## Longitudinal speed of sound, Young's modulus, Poisson's ratio and elastic constant C44 across crystals that contain zirconium

Values for longitudinal speed of sound, Young's modulus, Poisson's ratio and elastic constant C44 of 14 crystals that contain zirconium come from PET-OMat-S calculations run in UPET.

```
crystal	structure	longitudinal speed of sound (km/s)	Young's modulus (GPa)	Poisson's ratio	C44 (GPa)
ZrTaC2	P-3m1	7.00	437.70	0.22	199
ZrTi3Nb2N6	P3m1	8.10	332.70	0.29	168
Zr3TaN4	R-3m	6.82	313.83	0.30	164
ZrHf3Al4N8	P-3m1	7.30	390.08	0.22	120
ZrCrCN	P4/mmm	7.87	329.13	0.24	118
ZrNb2CN2	I4/mmm	7.68	361.17	0.26	114
Zr3WN4	Pm-3m	6.66	285.23	0.32	73
ZrHfN2	R3m	5.83	195.77	0.32	66
ZrTi2MnO6	R3	7.17	158.98	0.35	58
Zr2Rh3Mo	R-3m	5.44	184.12	0.34	48
Zr7V	P-6m2	4.37	60.19	0.39	28
ZrWSiN	R3m	4.59	52.92	0.45	22
ZrMoSiC	R3m	5.61	84.05	0.41	14
CsZr2P2	I4/mmm	3.32	28.50	0.34	7
```

ZrTaC2 tops the table in elastic constant C44 with 199 GPa, while CsZr2P2 sits at the bottom with 7 GPa. The elastic constant C44 and the Young's modulus tend to move together: higher elastic constant C44, higher Young's modulus. Compare Zr3TaN4 and ZrNb2CN2: the elastic constant C44 of Zr3TaN4 is higher (164 GPa against 114 GPa), while its Young's modulus is lower (313.83 GPa against 361.17 GPa).